# Results for crystals that contain oxygen: density and minimum direct gap

The table lists the density and minimum direct gap of 20 crystals that contain oxygen, which I calculated with PBE in Quantum ESPRESSO. Unlike the other columns, the mean atomic mass follows directly from the formula.

```
crystal     structure  mean atomic mass (u)  density (g/cm³)  minimum direct gap (eV)
AlBO3            R-3c                  17.2            3.487                    5.965
LaLuAl2O6       P-3m1                  46.4            6.179                    3.727
KLaHf2O6       P4/mmm                  63.1            7.467                    3.675
BaHf2PbO6      P4/mmm                  79.8            9.018                    3.463
YScO3        P6_3/mmc                  36.4            4.412                    3.264
YGa2BiO6           R3                  53.3            7.301                    3.184
Ba2MgWO6        Fm-3m                  57.9            6.995                    2.934
Li6TeO6           R-3                  20.4            3.184                    2.675
Al2GaInO6       P-3m1                  33.5            5.285                    2.631
HfSi2SnO8       I-4m2                  40.1            6.024                    2.613
AlSbO4         P6_3mc                  35.5            2.441                    2.590
Mg3SiO5           R3m                  20.1            2.986                    2.497
Rb2Hf2O5       P4/mmm                  67.5            6.675                    1.984
ScBiTeO2         I4mm                  82.7            7.346                    1.490
TaPb2AsO6       Fm-3m                  76.6            9.029                    1.191
K3Cr2CuO8       P-3m1                  29.5            3.214                    1.173
Sr2VBiO6         I4/m                  53.1            6.252                    0.947
Li2Co3SbO8       R-3m                  31.5            5.190                    0.880
Zr2CuSbO6      P4/mmm                  46.4            5.563                    0.672
Ga2MoO6      P4_2/mnm                  36.8            5.718                    0.624
```

In general, where the density is higher, the mean atomic mass tends to be higher too. This does not hold for AlBO3 and AlSbO4. With 3.487 g/cm³ against 2.441 g/cm³, AlBO3 has the higher density, yet its mean atomic mass is lower: 17.2 u against 35.5 u. More room per atom explains why AlSbO4 is less dense than AlBO3. Its volume per atom of 24.120 Å³, against 8.170 Å³, more than makes up for its heavier atoms. The 4 crystals that contain hafnium have a mean density of 7.296 g/cm³, the others one of 5.286 g/cm³. With a density of 7.301 g/cm³ for YGa2BiO6 and 7.346 g/cm³ for ScBiTeO2, the two are close, yet the mean atomic mass differs clearly: 53.3 u against 82.7 u.